### Record of mean nearest-neighbour distance and surface energy for films with (010) faces that contain oxygen

Below: mean nearest-neighbour distance and surface energy for 8 films with (010) faces that contain oxygen, as calculated with SevenNet-0 in SevenNet 0.13.0.

| crystal | crystal structure | film | mean nearest-neighbour distance (Å) | surface energy (J/m²) |
|---|---|---|---|---|
| CsRbCu2O4(010) | Amm2 | 10.2 Å | 2.0896 | 0.17 |
| Ta2O5(010) | Pmmn | 19.7 Å | 1.9337 | 0.61 |
| Mg2ZnO3(010) | Immm | 6.4 Å | 2.1218 | 0.82 |
| HfO2(010) | P2_1/c | 5.2 Å | 1.9779 | 2.29 |
| Zn2CdO3(010) | Imm2 | 10.2 Å | 1.9895 | 0.80 |
| LuTaO4(010) | C2/c | 5.4 Å | 1.9234 | 1.24 |
| Mg3CdO4(010) | C2/m | 6.2 Å | 2.0353 | 1.65 |
| ZrTiO4(010) | P2_1/m | 3.8 Å | 1.8804 | 0.43 |

The surface energy was highest for HfO2(010) (2.29 J/m²) and lowest for CsRbCu2O4(010) (0.17 J/m²). Across these crystals, the mean nearest-neighbour distance showed no clear dependence on the surface energy.